**Maximum zone-centre phonon frequency without LO shift, minimum optical phonon frequency, lattice thermal conductivity at 300 K and density for crystals of space group P3m1: calculated values**

For 8 crystals of space group P3m1, the maximum zone-centre phonon frequency without LO shift, minimum optical phonon frequency, lattice thermal conductivity at 300 K and density were calculated with PET-MAD-S 1.6, using UPET, and are collected in the following table.

| crystal | max. phonon at Γ, no LO shift (cm⁻¹) | min. optical phonon at Γ (cm⁻¹) | lattice thermal conductivity at 300 K (W/(m K)) | density (g/cm³) |
|---|---|---|---|---|
| ZnHgS2 | 322.9 | 38.13 | 2 | 6.05 |
| YScInN3 | 611.0 | 112.11 | 9 | 6.28 |
| ScAlGaN3 | 740.6 | 139.93 | 10 | 5.28 |
| Mg3Zn3Se2S4 | 406.9 | 34.36 | 12 | 3.46 |
| Al2SbP | 403.6 | 77.49 | 31 | 3.46 |
| Al2GaInN4 | 791.0 | 85.35 | 84 | 5.14 |
| Al3InN4 | 816.4 | 99.23 | 97 | 4.49 |
| Ga3AlN4 | 767.3 | 109.99 | 144 | 5.45 |

Of all crystals listed, Ga3AlN4 has the highest lattice thermal conductivity at 300 K, at 144 W/(m K), and ZnHgS2 the lowest, at 2 W/(m K). Where the lattice thermal conductivity at 300 K is higher, the maximum zone-centre phonon frequency without LO shift is mostly higher too. An exception is seen with Al2SbP and YScInN3: Al2SbP has the higher lattice thermal conductivity at 300 K (31 W/(m K) against 9 W/(m K)), yet its maximum zone-centre phonon frequency without LO shift (403.6 cm⁻¹) is lower than that of YScInN3 (611.0 cm⁻¹). The mean lattice thermal conductivity at 300 K is 73 W/(m K) among the 5 crystals that contain aluminium and 8 W/(m K) among the others. It cannot be concluded from these calculations that all of the crystals can be made. Some of them have so far existed only on paper.